### Crystals that contain iron and their computed maximum atomic spin moments

For 13 crystals that contain iron, the following table gives the maximum atomic spin moments. These values come from calculations with revTPSS, carried out in VASP 6.6.1. The structures used here were not relaxed with the same method but had been relaxed beforehand with PBEsol. The mean atomic mass requires no calculation of the crystal at all, since it follows from the formula.

| crystal | max. spin moment of an atom (μB) | mean atomic mass (u) |
|---|---|---|
| LaFe3B4O12 (R32) | 4.1 | 27 |
| MnFePd3Pt3 (P2/m) | 3.8 | 127 |
| FeSbO3 (R3c) | 3.8 | 45 |
| TiFe2BiO6 (R3) | 3.6 | 46 |
| LiMn3Fe2O8 (R3m) | 3.5 | 29 |
| MnFe2Ni5Pt2 (P4mm) | 3.4 | 85 |
| FeSbO3 (R3m) | 3.0 | 45 |
| Fe2Co2Ni (I4mm) | 2.6 | 58 |
| Fe3NiB2 (Fmm2) | 2.1 | 41 |
| Sc2MnFeSi2 (P-4m2) | 2.1 | 43 |
| La2MnFeSi2 (P-4m2) | 2.1 | 74 |
| MnAl4FeMo6 (I4mm) | 1.3 | 66 |
| Fe2CoNi3B6 (Amm2) | 1.2 | 34 |

No clear trend emerges when the maximum atomic spin moment is set against the mean atomic mass for the crystals listed here. The two ends of the table in maximum atomic spin moment are LaFe3B4O12, with 4.1 μB, and Fe2CoNi3B6, with 1.2 μB, the former having the largest maximum atomic spin moment and the latter the smallest maximum atomic spin moment.